This data set lists the band gap, electron affinity and ionisation energy of 9 sheets that contain sulfur, all calculated with HSE06@PBE in GPAW. The geometries come from an earlier relaxation with r2SCAN+D3(BJ) and were kept as they were for the present calculations.

| crystal | form | band gap (eV) | electron affinity (eV) | ionisation energy (eV) |
|---|---|---|---|---|
| SiS2 | 2 layers | 2.70 | 3.6 | 6.261 |
| WS2 | 4 layers | 1.64 | 3.7 | 5.315 |
| GaS | 4 layers | 2.51 | 3.7 | 6.186 |
| Sb2S3 | 3 layers | 1.88 | 3.9 | 5.798 |
| WS3 | 2 layers | 1.58 | 4.4 | 5.938 |
| InS | 2 layers | 2.18 | 4.4 | 6.587 |
| Zr3Se2S4 | 2 layers | 1.83 | 4.8 | 6.618 |
| Sn4TeSe4S3 | 2 layers | 1.24 | 5.1 | 6.334 |
| Bi2S3 | 3 layers | 1.34 | 5.1 | 6.481 |

Among the crystals listed, the largest band gap belongs to SiS2 (2.70 eV) and the smallest band gap to Sn4TeSe4S3 (1.24 eV). Across the table, crystals with a larger electron affinity tend to have a smaller band gap, although the trend is not strict. One departure from this trend is InS: its electron affinity of 4.4 eV is larger than that of WS2 (3.7 eV), yet its band gap, 2.18 eV, is larger than the 1.64 eV of WS2.